Using LDA in ABINIT, we calculated the densities of states near the Fermi level of 11 crystals of four elements, and the results are listed below. The geometries come from an earlier relaxation with PBEsol. For mean atomic mass, the formula is all that is needed, so this column is not a calculated property.

```
crystal     structure  DOS within 0.2 eV of the Fermi level (states/eV per atom)  mean atomic mass (u)
NbMo3C2N2        Pmm2                                                       0.22                 54.10
PtIr3Si3Ge         Pm                                                       0.26                116.08
Hf4TaC2N3        R-3m                                                       0.28                 96.10
Sc2WN2O2        P-6m2                                                       0.34                 47.68
Hf2MoC2N         I4mm                                                       0.35                 81.83
NbCrCN           P3m1                                                       0.49                 42.73
LiAgIr2O6          R3                                                       0.62                 59.52
LiAuIr2O6          R3                                                       0.62                 68.43
Li2HfMoO4       P-6m2                                                       0.65                 44.04
Li2ZrMoO4       P-6m2                                                       0.65                 33.13
Rb2KVF6         Fm-3m                                                       0.75                 37.50
```

For density of states near the Fermi level, the extremes are Rb2KVF6 (0.75 states/eV per atom), with the highest value, and NbMo3C2N2 (0.22 states/eV per atom), with the lowest value. In most cases, the crystals with a higher density of states near the Fermi level show a lower mean atomic mass. Counterexample: Hf2MoC2N, density of states near the Fermi level 0.35 states/eV per atom, mean atomic mass 81.83 u, against NbMo3C2N2, density of states near the Fermi level 0.22 states/eV per atom, mean atomic mass 54.10 u. The density of states near the Fermi level is higher for Hf2MoC2N, the mean atomic mass higher. The 5 crystals that contain nitrogen have a mean density of states near the Fermi level of 0.34 states/eV per atom. The rest average 0.59 states/eV per atom.